# Crystals of space group Cc and their calculated minimum direct gaps

For 12 crystals of space group Cc, the table reports minimum direct gaps as obtained from calculations with mBJ. These calculations were carried out in VASP. The geometries used here come from an earlier relaxation with PBEsol. Mean atomic masses are fixed by the composition. They do not depend on the calculations.

\begin{tabular}{lrr}
\hline
crystal & mean atomic mass (u) & minimum direct gap (eV) \\
\hline
BiSbSe3 & 113.5 & 1.12 \\
Zn4SiS6 & 43.8 & 3.11 \\
Cd4SiS6 & 60.9 & 3.00 \\
BiSbTe3 & 142.7 & 0.65 \\
Ge2SiN4 & 32.8 & 3.76 \\
ScAgSeS & 66.0 & 2.37 \\
Ga2CdO4 & 45.1 & 3.40 \\
SrGa2O4 & 41.6 & 5.18 \\
InAgSeS & 83.4 & 1.18 \\
GaAgSeS & 72.2 & 1.82 \\
AlAgSeS & 61.5 & 2.62 \\
Ga2PbO4 & 58.7 & 4.81 \\
\hline
\end{tabular}

Crystals with a larger minimum direct gap tend to have a lower mean atomic mass. The trend does not hold for Ga2PbO4 relative to Zn4SiS6. The minimum direct gap is larger for Ga2PbO4 (4.81 eV) than for Zn4SiS6 (3.11 eV). The mean atomic mass of Ga2PbO4 (58.7 u) is nonetheless higher than that of Zn4SiS6 (43.8 u).